Results for crystals with the rock-salt structure, elastic constant C11, transverse speed of sound and formation energy

Calculated elastic constant C11, transverse speed of sound and formation energy are given for 11 crystals with the rock-salt structure. The calculations were done with PBE in Quantum ESPRESSO.

| crystal | C11 (GPa) | transverse speed of sound (km/s) | formation energy (eV/atom) |
|---|---|---|---|
| NiH | 272.64 | 2.957 | -0.0370 |
| MgTe | 90.28 | 2.568 | -0.8137 |
| TlCl | 37.41 | 1.109 | -1.0536 |
| ScAs | 192.43 | 3.356 | -1.3785 |
| ScP | 216.32 | 4.361 | -1.5227 |
| CaTe | 83.31 | 2.362 | -1.6590 |
| SrTe | 75.23 | 2.076 | -1.7478 |
| BaTe | 66.96 | 1.821 | -1.8089 |
| LaS | 191.81 | 2.705 | -2.1795 |
| NaF | 90.83 | 3.323 | -2.7057 |
| SrO | 160.80 | 3.359 | -2.7141 |

Of all entries, the transverse speed of sound of ScP is highest (4.361 km/s). That of TlCl is lowest (1.109 km/s). A tendency is seen between transverse speed of sound and elastic constant C11. Where the transverse speed of sound is higher, the elastic constant C11 is mostly higher too. SrO is an exception. Its transverse speed of sound is higher than that of NiH (3.359 km/s against 2.957 km/s). Yet its elastic constant C11, 160.80 GPa, is lower than that of NiH, 272.64 GPa. Consider MgTe 2.568 km/s, CaTe 2.362 km/s, SrTe 2.076 km/s, BaTe 1.821 km/s. One element is replaced by the next one down its group. The transverse speed of sound falls every time.